Calculations with PET-OMat-S+D3(BJ) in UPET give the maximum shift of a host atom and outward shift of the neighbours of 11 bromine vacancies, collected in the table below.

```json
[
  {"crystal": "BeBr2", "crystal structure": "Ibam", "defect": "Br vacancy, cell of 29 atoms", "max. shift of a host atom (Å)": 0.34, "mean outward shift of neighbours (Å)": 0.10},
  {"crystal": "SbSBr", "crystal structure": "Pnma", "defect": "Br vacancy, cell of 23 atoms", "max. shift of a host atom (Å)": 0.10, "mean outward shift of neighbours (Å)": 0.08},
  {"crystal": "Na2ZnBr4", "crystal structure": "Pnma", "defect": "Br vacancy (site 1 of 3), cell of 27 atoms", "max. shift of a host atom (Å)": 0.16, "mean outward shift of neighbours (Å)": -0.16},
  {"crystal": "NaBr", "crystal structure": "R-3m", "defect": "Br vacancy, +1.5% biaxial strain in the (111) plane, cell of 31 atoms", "max. shift of a host atom (Å)": 0.15, "mean outward shift of neighbours (Å)": 0.15},
  {"crystal": "GaSBr", "crystal structure": "Pmmn", "defect": "Br vacancy, cell of 23 atoms", "max. shift of a host atom (Å)": 0.25, "mean outward shift of neighbours (Å)": 0.24},
  {"crystal": "BiBrO", "crystal structure": "P4/nmm", "defect": "Br vacancy, cell of 23 atoms", "max. shift of a host atom (Å)": 0.06, "mean outward shift of neighbours (Å)": -0.01},
  {"crystal": "ZrBrN", "crystal structure": "Pmmn", "defect": "Br vacancy, cell of 23 atoms", "max. shift of a host atom (Å)": 0.13, "mean outward shift of neighbours (Å)": 0.09},
  {"crystal": "Li2IBr", "crystal structure": "P3m1", "defect": "Br vacancy, cell of 35 atoms", "max. shift of a host atom (Å)": 0.12, "mean outward shift of neighbours (Å)": 0.03},
  {"crystal": "K4Br3Cl", "crystal structure": "Im-3m", "defect": "Br vacancy, cell of 31 atoms", "max. shift of a host atom (Å)": 0.32, "mean outward shift of neighbours (Å)": 0.09},
  {"crystal": "AgBr", "crystal structure": "rock salt", "defect": "Br vacancy, cell of 31 atoms", "max. shift of a host atom (Å)": 0.83, "mean outward shift of neighbours (Å)": -0.83},
  {"crystal": "Cs3RbI2Br2", "crystal structure": "R-3m", "defect": "Br vacancy, cell of 31 atoms", "max. shift of a host atom (Å)": 0.15, "mean outward shift of neighbours (Å)": 0.11}
]
```

Set side by side, the outward shifts of the neighbours and maximum shifts of a host atom in the table do not follow each other in any obvious way.